The table below collects the electron mean free path at 300 K and c-axis product of resistivity and mean free path for 11 crystals of three elements, computed with PBEsol in the unnamed code. One column doesn't come from the calculations at all. The mean atomic mass follows directly from each formula.

| crystal | electron mean free path at 300 K (nm) | mean atomic mass (u) | c-axis product of resistivity and mean free path (×10⁻¹⁶ Ω m²) |
|---|---|---|---|
| Al3Ni2Ru (P4/mmm) | 15.5 | 50 | 25.59 |
| YPd2Si2 (I4/mmm) | 8.1 | 72 | 7.46 |
| ZrHfC2 (R-3m) | 22.6 | 73 | 30.12 |
| TiGa2Ag (P4/mmm) | 10.6 | 74 | 9.80 |
| Hf2TiN3 (P-3m1) | 4.7 | 74 | 8.55 |
| NbNi2Rh (P4/mmm) | 50.0 | 78 | 37.05 |
| SrGa2Ag3 (P6/mmm) | 5.8 | 92 | 10.95 |
| Cu2RhIr (P3m1) | 6.9 | 106 | 8.69 |
| LaIr2Si2 (I4/mmm) | 8.9 | 116 | 11.12 |
| Hf2InC (R-3m) | 16.3 | 121 | 65.16 |
| MgTaPt2 (P4/mmm) | 17.2 | 149 | 11.07 |

Nothing in the table has a c-axis product of resistivity and mean free path above that of Hf2InC, 65.16 ×10⁻¹⁶ Ω m², or below that of YPd2Si2, 7.46 ×10⁻¹⁶ Ω m². As a rough rule in this table, a longer electron mean free path at 300 K goes along with a larger c-axis product of resistivity and mean free path, with some exceptions.

Take YPd2Si2 and SrGa2Ag3, though. The electron mean free path at 300 K of YPd2Si2 is longer, 8.1 nm to 5.8 nm, but its c-axis product of resistivity and mean free path, at 7.46 ×10⁻¹⁶ Ω m², is smaller than the 10.95 ×10⁻¹⁶ Ω m² of SrGa2Ag3. If we take just the 3 crystals that contain hafnium, their c-axis product of resistivity and mean free path averages 34.61 ×10⁻¹⁶ Ω m², against 15.22 ×10⁻¹⁶ Ω m² for the other crystals.